The following table contains calculated values: the ionisation energy and electron affinity of 11 films that contain germanium, obtained with HSE06@PBE in GPAW 26.7.0. The crystal structures had been relaxed with r2SCAN before these calculations.

```
crystal            crystal structure              film  ionisation energy (eV)  electron affinity (eV)
ZrGeO4(010)                     Cmmm             6.7 Å                    8.78                     5.1
GeSn2Te2Se(11-20)               P3m1             6.4 Å                    4.92                     4.0
GeSnSeS(11-20)                   R3m             6.0 Å                    5.32                     4.0
MgGeP2(110)                    I-42d             4.1 Å                    6.08                     4.0
Ge2TeSe(010)                      Cm            10.1 Å                    5.13                     4.0
Al4GeO8(001)                    C2/m            15.1 Å                    7.89                     3.9
GeSnTe2(010)                      Cm            12.9 Å                    4.89                     3.9
GeSnTeSe(11-20)                  R3m             8.4 Å                    5.07                     3.9
Si3Ge(11-20)                     R3m  15.5 Å, H-capped                    4.86                     3.4
SiGe(10-10)                 wurtzite  10.1 Å, H-capped                    4.73                     3.3
SiGe5(100)                     I-4m2   8.0 Å, H-capped                    4.79                     3.0
```

The ionisation energy ranges from 4.73 eV for SiGe(10-10) to 8.78 eV for ZrGeO4(010). As the ionisation energy increases, the electron affinity mostly increases too.

Compare Al4GeO8(001) with GeSn2Te2Se(11-20). The ionisation energy is higher for Al4GeO8(001) (7.89 eV, against 4.92 eV), while the electron affinity of Al4GeO8(001) is smaller (3.9 eV, against 4.0 eV). The 3 crystals that contain silicon have a mean ionisation energy of 4.79 eV, while the others have one of 6.01 eV.